Below are calculated values of the Young's modulus, formation energy and bulk modulus for 9 crystals of two elements, obtained with MACE-MPA-0 in MACE 0.3.16.

```
crystal    structure  Young's modulus (GPa)  formation energy (eV/atom)  bulk modulus (GPa)
NaCl       rock salt                  34.16                     -1.9109               20.74
YGa3      Cu3Au type                 100.16                     -0.5475               62.53
ErAl2    cubic Laves                 142.31                     -0.5133               78.29
PtSb2           Pa-3                 120.90                     -0.4712               92.84
Co2Cu3          Immm                 167.39                      0.0930              146.34
FeCo3           C2/m                 152.59                      0.0255              158.96
FeCo7           Cmm2                 198.55                      0.0090              181.16
FeSi           P2_13                 310.23                     -0.5090              185.61
CoW7           Im-3m                 315.94                      0.1197              302.58
```

Of all the crystals listed, CoW7 has the highest formation energy (0.1197 eV/atom) and NaCl the lowest (-1.9109 eV/atom). There is a general tendency for the bulk modulus to be higher where the formation energy is higher. Co2Cu3 and FeSi go against this tendency: with a formation energy of 0.0930 eV/atom, Co2Cu3 exceeds FeSi (-0.5090 eV/atom) in this respect, yet its bulk modulus, 146.34 GPa, is lower than that of FeSi, 185.61 GPa. Taken as a group, the 4 crystals that contain cobalt average 0.0618 eV/atom in formation energy, against -0.7904 eV/atom for all other entries.